For 11 point defects in crystals that contain silicon, the table gives the distance to the site's neighbours, change in volume per atom and substitution energy. These are calculated values, obtained with MACE-MPA-0 in MACE.

```
crystal    crystal structure                      defect  mean distance to neighbours (Å)  change in volume (%)  substitution energy (eV)
SiSn                      Cm  Sb-doped, cell of 32 atoms                            2.732                  0.02                      0.09
TiSi                    Cmmm  Mg-doped, cell of 32 atoms                            2.709                 -1.04                      1.20
SmMn2Si2              I4/mmm  Ge-doped, cell of 25 atoms                            2.477                  0.79                      0.34
Si3Ge                   P3m1  As-doped, cell of 36 atoms                            2.476                  0.18                      0.14
Fe11Si5                Pm-3m  Mn-doped, cell of 32 atoms                            2.438                  0.09                      0.09
ZnAg2SiS4                 Pc   O-doped, cell of 32 atoms                            2.430                 -1.12                     -1.80
Si2N2O                Cmc2_1   S-doped, cell of 30 atoms                            2.155                  2.91                      3.44
Si8Ge3C5                 P-4   B-doped, cell of 32 atoms                            2.030                  0.67                     -0.13
MoSi3C4                   Cm  Ga-doped, cell of 32 atoms                            2.025                  1.34                      1.25
MgSiN2                Pna2_1   C-doped, cell of 32 atoms                            1.825                  0.91                      3.16
SiC2N4                 Pn-3m  Al-doped, cell of 28 atoms                            1.659                  2.62                      2.09
```

Of all entries, Sb-doped SiSn has the largest distance to the site's neighbours (2.732 Å) and Al-doped SiC2N4 has the smallest distance to the site's neighbours (1.659 Å). The distance to the site's neighbours mostly runs against the change in volume per atom. Crystals whose change in volume per atom is larger generally show a smaller distance to the site's neighbours. There are exceptions, Ge-doped SmMn2Si2 among them. Its change in volume per atom (0.79 %) is larger than that of O-doped ZnAg2SiS4 (-1.12 %), while its distance to the site's neighbours (2.477 Å) is larger than that of O-doped ZnAg2SiS4 (2.430 Å). Averaged over the 3 crystals that contain nitrogen, the distance to the site's neighbours is 1.880 Å, compared with 2.415 Å for the rest. Only neutral defects are considered, and the energies assume atoms are exchanged with the pure elements.